# Table of minimum direct gaps for crystals of space group P6_3mc

The table lists the minimum direct gaps of 8 crystals of space group P6_3mc, calculated with r2SCAN in the unnamed code. Structures were not relaxed with the method used here but earlier, with PBE. The mean atomic mass is not a result of the calculations. It follows directly from the formula.

<table>
<tr><th>crystal</th><th>minimum direct gap (eV)</th><th>mean atomic mass (u)</th></tr>
<tr><td>Li6MgO4</td><td>5.0</td><td>11.8</td></tr>
<tr><td>SiC</td><td>3.3</td><td>20.0</td></tr>
<tr><td>AlGa2N3</td><td>2.8</td><td>34.7</td></tr>
<tr><td>Na6MgO4</td><td>2.7</td><td>20.6</td></tr>
<tr><td>ZnS</td><td>2.6</td><td>48.7</td></tr>
<tr><td>ScGa2N3</td><td>2.5</td><td>37.7</td></tr>
<tr><td>SiSnC2</td><td>2.4</td><td>42.7</td></tr>
<tr><td>Ga2InN3</td><td>0.8</td><td>49.4</td></tr>
</table>

- Of all the crystals listed, Li6MgO4 has the largest minimum direct gap (5.0 eV) and Ga2InN3 the smallest (0.8 eV).
- On the whole, the mean atomic mass is lower where the minimum direct gap is larger.
- Compare AlGa2N3 with Na6MgO4. The minimum direct gap of AlGa2N3 is larger (2.8 eV against 2.7 eV), while its mean atomic mass is higher (34.7 u against 20.6 u).